## Band gaps of crystals that contain oxygen

We calculated the band gaps of 17 crystals that contain oxygen at the G0W0@PBEsol level with VASP. The values are listed in the table below. Structural relaxation had been carried out with PBE before the present calculations. Unlike the other columns, the mean atomic mass is obtained from the formula alone and not from the calculations.

```
crystal    structure  mean atomic mass (u)  band gap (eV)
RbClO3           R3m                    34            8.5
SiO2          rutile                    20            7.8
SrHfO3        I4/mcm                    63            5.8
ScTaO4          P2/c                    48            5.8
Li2TaNbO6       Amm2                    38            5.7
HfO2          P2_1/c                    70            5.7
ZrHfO4            Pc                    56            5.6
LiTaO3           R3c                    47            5.3
NaZr2BiO6       Amm2                    51            4.7
YTaO4          P-4m2                    56            3.8
Ba2YBiO6       Fm-3m                    67            3.5
TiGe2SnO6        R3m                    41            3.0
CaTiSO2         P3m1                    30            2.8
SnO2        I4_1/amd                    50            2.7
AlGaCu2O4       C2/m                    36            2.4
Hf2GeO6         Immm                    58            1.9
WO3             R-3c                    58            1.1
```

For the crystals considered here, knowing the band gap gives little indication of the mean atomic mass.